Calculations with PBE in VASP 6.6.1 provide the maximum atomic spin moment, density of states near the Fermi level and change in volume per atom of 12 point defects in crystals that contain iron, which are given in the table below.

| crystal | crystal structure | defect | max. spin moment of an atom (μB) | DOS within 0.4 eV of the Fermi level (states/eV per atom) | change in volume (%) |
|---|---|---|---|---|---|
| SrFeNO2 | P4/mmm | 16.7% C | 2.23 | 0.481 | 0.8 |
| LiFeAs | P4/nmm | 25% Zn | 0.00 | 0.595 | -1.0 |
| FeCo | CsCl type | 12.5% Ru | 2.81 | 0.755 | 2.4 |
| Fe4PdPt3 | Cmmm | 16.7% Ni | 2.90 | 0.765 | -2.2 |
| Fe2Ni | I4/mmm | 20% Zn | 2.53 | 0.789 | 1.3 |
| ScFeGe | P-62m | Ru-doped, cell of 27 atoms | 2.17 | 0.878 | 0.8 |
| HfFe2 | cubic Laves | 25% Mn | 1.92 | 0.892 | 0.2 |
| TiFeSb | half-Heusler | Zr-doped, cell of 24 atoms | 1.29 | 0.901 | 1.4 |
| Fe8CN | Fm-3m | 12.5% Ni | 3.01 | 0.902 | -0.9 |
| Fe | bcc | 6.25% Ni | 2.44 | 0.917 | 1.6 |
| YFe2 | cubic Laves | Lu-doped, cell of 24 atoms | 1.93 | 0.969 | -0.7 |
| FeNiPt2 | P4/mmm | 12.5% Al | 3.00 | 1.070 | 0.4 |

Knowing the maximum atomic spin moment of a crystal in this table does not allow a reliable estimate of its change in volume per atom. The change in volume per atom ranges from -2.2 % for Fe4PdPt3 with 16.7% Ni to 2.4 % for FeCo with 12.5% Ru.